# Crystals that contain titanium compared by Debye temperature and longitudinal speed of sound

For 14 crystals that contain titanium, the Debye temperature and longitudinal speed of sound below were calculated with MACE-MPA-0 in MACE.

| crystal | elastic Debye temperature (K) | longitudinal speed of sound (km/s) |
|---|---|---|
| TiTaSi2 (R-3m) | 420.8 | 5.6 |
| Y2HfTiO7 (C2/m) | 364.2 | 5.8 |
| TiTaAl3Co (Amm2) | 403.6 | 5.8 |
| HfTiTaN3 (P-3m1) | 463.1 | 6.0 |
| HfTi2VO8 (Pm) | 331.1 | 6.2 |
| TiTaV2O8 (Pm) | 421.9 | 6.3 |
| Ti3Cd2O8 (R-3m) | 442.6 | 6.4 |
| Hf4TiSiGeSnO16 (Pmmm) | 539.8 | 6.7 |
| MgTi2CdO6 (R3) | 511.0 | 6.7 |
| TiMn3O6 (R3) | 509.7 | 7.1 |
| TiNbO4 (R-3m) | 514.0 | 7.5 |
| Ti2NbVN4 (R3m) | 689.0 | 8.1 |
| TiSiO4 (F-43m) | 463.5 | 8.7 |
| TiN (rock salt) | 857.1 | 9.2 |

The highest Debye temperature belongs to TiN, the lowest to HfTi2VO8. Crystals with a higher Debye temperature mostly have a higher longitudinal speed of sound. Compare Hf4TiSiGeSnO16 and TiSiO4: the Debye temperature is 539.8 K against 463.5 K, the longitudinal speed of sound 6.7 km/s against 8.7 km/s, so Hf4TiSiGeSnO16 combines a higher Debye temperature with a longitudinal speed of sound that is lower. Mean Debye temperature: 669.7 K for the 3 crystals that contain nitrogen, 447.5 K for the rest. For HfTiTaN3 and TiSiO4, the Debye temperature is close (463.1 K, 463.5 K), while the longitudinal speed of sound is not (6.0 km/s, 8.7 km/s). The calculations say nothing about whether all of these crystals can be made. Some have been described only on paper.